**Lattice parameter a and maximum atomic spin moment of crystals of space group P4mm that contain platinum**

The table lists the lattice parameter a and maximum atomic spin moment of 11 crystals of space group P4mm that contain platinum, calculated with PBEsol in GPAW. Calculations of this kind do not show whether all of these crystals can be made, and some of them exist only on paper.

```
crystal      a (Å)  max. spin moment of an atom (μB)
CoCuPtMo9    3.883                             0.433
CoCu2Pt      2.663                             1.671
CoNiCu3Pt    2.623                             1.697
Co2Ni2Pt3Ru  2.644                             1.844
Co2Ni2PdPt3  2.663                             1.912
Fe2Co3Pt3    3.741                             2.873
MnFe2Ni5Pt2  2.615                             3.036
MnFeCoPt     2.832                             3.289
Mn3CoNiPt    2.927                             3.498
MnCoPdPt     2.723                             3.534
MnFe2Pd5Pt2  2.740                             3.601
```

CoCuPtMo9 and MnFe2Ni5Pt2 mark the two ends of the lattice parameter a range, at 3.883 Å and 2.615 Å respectively. The lattice parameter a shows no systematic dependence on the maximum atomic spin moment for these crystals. The 5 crystals that contain nickel have a mean lattice parameter a of 2.694 Å, compared with 3.097 Å for the others.